Crystals that contain hafnium: density and volume per atom

Calculations with PBEsol in VASP provided the density and volume per atom for the 12 crystals that contain hafnium in the following table. From the formula alone follows the mean atomic mass, so this column is not a calculated result.

```
crystal                    density (g/cm³)  mean atomic mass (u)  volume per atom (Å³)
HfSi2GeO8 (P2)                        5.84                 36.27                  10.3
Hf2TiVO8 (Pmm2)                       6.54                 48.65                  12.3
SrCaHfNbO6 (I-4)                      6.42                 49.51                  12.8
Hf3Nb2O10 (I4/mmm)                    9.41                 58.75                  10.4
SrHfO3 (cubic perovskite)             7.59                 62.82                  13.7
ZrHf2GeS8 (R3m)                       5.85                 64.78                  18.4
Zr5Hf2N7 (C2/m)                       9.26                 65.08                  11.7
Hf2NbSiC4 (P3m1)                      7.90                 65.75                  13.8
ZrHf2VN4 (Cmmm)                      10.65                 69.40                  10.8
Hf4NbN5 (Immm)                       13.05                 87.69                  11.2
HfO (P-62m)                          13.33                 97.24                  12.1
HfTi (P-6m2)                          9.81                113.18                  19.2
```

For density, the extremes are HfO with 13.33 g/cm³ and HfSi2GeO8 with 5.84 g/cm³. Crystals with a higher mean atomic mass mostly have a higher density as well. This does not hold for ZrHf2GeS8 and Hf2TiVO8. The mean atomic mass of ZrHf2GeS8 is higher (64.78 u against 48.65 u), while its density is lower (5.85 g/cm³ against 6.54 g/cm³). Density is mean atomic mass over volume per atom. The atoms of ZrHf2GeS8 are heavier than those of Hf2TiVO8, but at 18.4 Å³ against 12.3 Å³ they also occupy more space, so ZrHf2GeS8 is less dense. Calculations of this kind do not show whether all of these crystals can be made. Some of them exist only on paper.